Band gap and reflectance at 589 nm of crystals of two elements

The table holds band gap and reflectance at 589 nm for 19 crystals of two elements. The values come from r2SCAN calculations run in VASP. No calculation lies behind the mean atomic mass. The formula fixes it.

```
crystal               mean atomic mass (u)  band gap (eV)  reflectance at 589 nm (%)
CaH2 (fluorite)                      14.03            0.6                         11
MgP4 (P2_1/c)                        29.64            0.8                         32
Ti5Si3 (P6_3/mcm)                    40.45            0.0                         57
NbO2 (Pbca)                          41.63            0.0                         39
TeO2 (P4_12_12)                      53.20            3.4                         17
WO2 (Pbca)                           71.95            0.0                         29
ZnSe (rock salt)                     72.18            0.0                         32
CdS (rock salt)                      72.23            0.7                         26
Cu5Sn (R32)                          72.74            0.0                         68
BaO (NiAs type)                      76.66            2.9                         13
GeSe2 (Pbcn)                         76.86            0.0                         44
PbO2 (rutile)                        79.73            0.0                         19
Cd2Si (antifluorite)                 84.30            0.0                         56
SnSe2 (Pbcn)                         92.22            0.0                         37
Pd3Sn (Cu3Au type)                  109.49            0.0                         69
IrSi (Pnma)                         110.15            0.0                         36
HgS (rock salt)                     116.33            0.0                         35
Hf5Si3 (P6_3/mcm)                   122.09            0.0                         53
GaIr (Pnma)                         130.97            0.0                         53
```

The highest reflectance at 589 nm in the table belongs to Pd3Sn (69 %), the lowest to CaH2 (11 %). The tendency is clear but not strict: a larger band gap usually means a lower reflectance at 589 nm.

An exception: MgP4, with band gap 0.8 eV, has a reflectance at 589 nm of 32 %, while PbO2, with band gap 0.0 eV, has 19 %. So MgP4 has the larger band gap, but its reflectance at 589 nm is higher. The 3 crystals that contain tin have a mean reflectance at 589 nm of 58 %, the others one of 34 %.